### Change in volume per atom and distance to the site's neighbours of point defects in crystals that contain arsenic

The table below lists change in volume per atom and distance to the site's neighbours for 8 point defects in crystals that contain arsenic, calculated with PBE in the unnamed plane-wave code.

```
crystal      crystal structure                      defect  change in volume (%)  mean distance to neighbours (Å)
Al2In2Sb3As                 Pm  Te-doped, cell of 32 atoms                   2.4                             2.88
ZnSnAs2                  P-4m2  Bi-doped, cell of 32 atoms                   4.2                             2.86
GaInBAs3                  P3m1  Sn-doped, cell of 24 atoms                   1.0                             2.49
Fe4AsP                    P4mm                      25% Zn                  -1.8                             2.48
Al4SbAsP2                   Pm  Ge-doped, cell of 32 atoms                   0.0                             2.46
AlTlAsP                    R3m  Ti-doped, cell of 32 atoms                  -1.4                             2.45
AlGa2As3                  Imm2  Fe-doped, cell of 30 atoms                  -0.4                             2.43
Al2Ga4As3P3                 Cm   C-doped, cell of 36 atoms                  -2.8                             2.05
```

Of all entries, Bi-doped ZnSnAs2 shows the largest change in volume per atom (4.2 %) and C-doped Al2Ga4As3P3 the smallest (-2.8 %). On the whole, the distance to the site's neighbours rises with the change in volume per atom: where the change in volume per atom is larger, the distance to the site's neighbours is mostly larger too. For Fe-doped AlGa2As3 and Fe4AsP with 25% Zn the order is different: Fe-doped AlGa2As3 has the larger change in volume per atom (-0.4 % versus -1.8 %), while its distance to the site's neighbours (2.43 Å) is smaller than that of Fe4AsP with 25% Zn (2.48 Å). Among the 4 crystals that contain phosphorus, the mean change in volume per atom is -1.5 %, compared with 1.8 % for the remaining ones.